**Heat capacity at 300 K, Debye temperature and entropy at 298 K of crystals of space group P4/mmm that contain rhodium**

The table below covers 9 crystals of space group P4/mmm that contain rhodium and gives the heat capacity at 300 K, Debye temperature and entropy at 298 K of each. PBEsol calculations in VASP 6.6.1 supply every value.

<table>
<tr><th>crystal</th><th>isobaric heat capacity at 300 K (J/(K·mol of atoms))</th><th>elastic Debye temperature (K)</th><th>entropy at 298 K (J/(K·mol of atoms))</th></tr>
<tr><td>Mg2AuRh</td><td>23.77</td><td>325.50</td><td>32.7</td></tr>
<tr><td>TaRh</td><td>24.83</td><td>335.06</td><td>37.4</td></tr>
<tr><td>NbRh</td><td>24.70</td><td>392.99</td><td>34.6</td></tr>
<tr><td>ScAlRh2</td><td>23.25</td><td>444.99</td><td>27.6</td></tr>
<tr><td>TaRh2Ir</td><td>24.28</td><td>455.31</td><td>32.6</td></tr>
<tr><td>VRh</td><td>24.55</td><td>471.80</td><td>32.3</td></tr>
<tr><td>NbRhIr2</td><td>24.20</td><td>473.40</td><td>32.0</td></tr>
<tr><td>TaCo2Rh</td><td>24.16</td><td>483.37</td><td>29.9</td></tr>
<tr><td>NbCo2Rh</td><td>24.08</td><td>539.28</td><td>28.6</td></tr>
</table>

NbCo2Rh has the highest Debye temperature in the table, at 539.28 K, and Mg2AuRh has the lowest, at 325.50 K. The data show a tendency for the entropy at 298 K to fall as the Debye temperature rises, so crystals with a higher Debye temperature mostly show a lower entropy at 298 K.

Compare NbRhIr2 with ScAlRh2: NbRhIr2 has a higher Debye temperature (473.40 K against 444.99 K), and still its entropy at 298 K is higher (32.0 J/(K·mol of atoms) against 27.6 J/(K·mol of atoms)). The series VRh 471.80 K, NbRh 392.99 K, TaRh 335.06 K replaces one element by the next one down its group, and the Debye temperature drops at every step.